# Computed maximum atomic spin moment and mean nearest-neighbour distance of films that contain cobalt

For 11 films that contain cobalt, I calculated the maximum atomic spin moment and mean nearest-neighbour distance with LDA in VASP, and the results are in the table below.

```json
[
  {"crystal": "MnCo2Si(110)", "crystal structure": "Heusler", "film": "7.8 Å", "max. spin moment of an atom (μB)": 3.13, "mean nearest-neighbour distance (Å)": 2.3268},
  {"crystal": "Fe2CoNi(110)", "crystal structure": "P4/mmm", "film": "6.1 Å", "max. spin moment of an atom (μB)": 2.70, "mean nearest-neighbour distance (Å)": 2.3535},
  {"crystal": "FeCo(110)", "crystal structure": "CsCl type", "film": "15.6 Å", "max. spin moment of an atom (μB)": 2.70, "mean nearest-neighbour distance (Å)": 2.3693},
  {"crystal": "CoPd(10-10)", "crystal structure": "P-3m1", "film": "6.8 Å", "max. spin moment of an atom (μB)": 1.83, "mean nearest-neighbour distance (Å)": 2.4304},
  {"crystal": "CoCuAg(110)", "crystal structure": "I4mm", "film": "3.7 Å", "max. spin moment of an atom (μB)": 1.73, "mean nearest-neighbour distance (Å)": 2.3764},
  {"crystal": "CoRh(100)", "crystal structure": "Pmmn", "film": "5.2 Å", "max. spin moment of an atom (μB)": 1.73, "mean nearest-neighbour distance (Å)": 2.3968},
  {"crystal": "FeCoNi(100)", "crystal structure": "C2/m", "film": "5.9 Å", "max. spin moment of an atom (μB)": 1.72, "mean nearest-neighbour distance (Å)": 2.3852},
  {"crystal": "CoAg(11-20)", "crystal structure": "WC type", "film": "7.9 Å", "max. spin moment of an atom (μB)": 1.64, "mean nearest-neighbour distance (Å)": 2.3990},
  {"crystal": "TiFeCoRe(110)", "crystal structure": "P4mm", "film": "4.2 Å", "max. spin moment of an atom (μB)": 1.52, "mean nearest-neighbour distance (Å)": 2.3800},
  {"crystal": "CoRu3(10-10)", "crystal structure": "–", "film": "9 Å, Co at the surface", "max. spin moment of an atom (μB)": 0.97, "mean nearest-neighbour distance (Å)": 2.5112},
  {"crystal": "In2CoNi(110)", "crystal structure": "P4/mmm", "film": "6.5 Å", "max. spin moment of an atom (μB)": 0.21, "mean nearest-neighbour distance (Å)": 2.5898}
]
```

Where the mean nearest-neighbour distance is larger, the maximum atomic spin moment tends to be smaller. CoPd(10-10) doesn't follow this. Its mean nearest-neighbour distance is larger than that of TiFeCoRe(110) (2.4304 Å against 2.3800 Å), yet its maximum atomic spin moment, 1.83 μB, is larger than the 1.52 μB of TiFeCoRe(110). MnCo2Si(110) has the largest maximum atomic spin moment in the table, at 3.13 μB, and In2CoNi(110) the smallest, at 0.21 μB.